Values of band gaps were calculated for 10 crystals that contain chlorine using PBE in VASP and are tabulated here. Unlike the other columns, the mean atomic mass follows from the formula alone.

\begin{tabular}{lrr}
\hline
crystal & band gap (eV) & mean atomic mass (u) \\
\hline
Ti2Cl (P-3m1) & 0.00 & 43.7 \\
SiCl3 (R-3) & 0.00 & 33.6 \\
CuAg2Cl6 (R-3) & 0.00 & 54.7 \\
Cr3Cl (I4/mmm) & 0.00 & 47.9 \\
AlSi2Cl (P6/mmm) & 0.00 & 29.7 \\
Zr2GeCl4 (P6mm) & 0.75 & 56.7 \\
Ag2BrCl (R-3m) & 0.76 & 82.8 \\
BaBCl3 (P-4m2) & 1.83 & 50.9 \\
SrInCl3 (R-3c) & 2.29 & 61.8 \\
HC2Cl5 (Pnma) & 4.73 & 25.3 \\
\hline
\end{tabular}

Sorting by band gap does not produce any recognizable order in the mean atomic mass. For Zr2GeCl4 and Ag2BrCl, the band gap hardly differs (0.75 eV against 0.76 eV), whereas the mean atomic mass differs markedly (56.7 u against 82.8 u).

With PBE, calculated band gaps usually fall below the measured ones.